**Computed values of density of states near the Fermi level and Fermi velocity for crystals that contain titanium**

For 6 crystals that contain titanium, the density of states near the Fermi level and Fermi velocity were calculated with RPBE using SIESTA. The results are collected in the following table. The crystal structures were relaxed beforehand with PBE. The column for mean atomic mass requires no calculation of the kind described above. It is determined by the formula.

```
crystal  structure  DOS within 0.2 eV of the Fermi level (states/eV per atom)  mean Fermi velocity (×10⁵ m/s)  mean atomic mass (u)
TiN      rock salt                                                        0.4                           7.066                 30.94
TiMoN2      P4/mmm                                                        0.6                           5.184                 42.96
TiMoC         P3m1                                                        0.6                           1.984                 51.94
TiCo     CsCl type                                                        0.8                           3.551                 53.40
Ti2Zn       I4/mmm                                                        1.0                           2.739                 53.70
TiTaCo        P3m1                                                        1.4                           1.999                 95.92
```

Of the crystals in the table, TiN has the highest Fermi velocity (7.066 ×10⁵ m/s) and TiMoC the lowest (1.984 ×10⁵ m/s). Crystals with a higher Fermi velocity tend to have a lower mean atomic mass. Comparing Ti2Zn with TiMoC gives a counterexample. The Fermi velocity is higher for Ti2Zn (2.739 ×10⁵ m/s against 1.984 ×10⁵ m/s), while the mean atomic mass is higher (53.70 u against 51.94 u). With values of 1.984 ×10⁵ m/s and 1.999 ×10⁵ m/s, TiMoC and TiTaCo hardly differ in Fermi velocity. Their mean atomic mass, however, is 51.94 u and 95.92 u respectively.